The net spin moment per atom and degree of spin polarisation near the Fermi level reported here for 7 crystals of space group Pmmm are calculated values. I obtained them with PBE, as implemented in SIESTA 5.4.2, and list them in the table. All calculations start from structures that I relaxed previously with PBEsol. Unlike the other columns, the mean atomic mass is not a result of the calculations but is fixed by the formula.

```
crystal      mean atomic mass (u)  net moment per atom (μB)  degree of spin polarisation (%)
Mn3Al2Co3N2                    42                     0.188                             2.81
Mn3Ga2Co3N2                    51                     0.332                             3.77
Mn3In2Co3N2                    60                     0.747                            15.63
MnCoNi5Cu                      59                     0.887                            25.54
MnCoNi5Pt                      75                     1.011                            38.67
Mn2Ni5Pt                       75                     1.184                            11.27
Mn2Ni5Pd                       64                     1.204                             3.80
```

- In this set, the net spin moment per atom is largest for Mn2Ni5Pd and smallest for Mn3Al2Co3N2, at 1.204 μB and 0.188 μB respectively.
- I observe a general tendency for the mean atomic mass to be higher in crystals whose net spin moment per atom is larger, with some exceptions.
- An exception is Mn2Ni5Pd: its net spin moment per atom of 1.204 μB is larger than that of MnCoNi5Pt (1.011 μB), but its mean atomic mass is lower, 64 u compared with 75 u.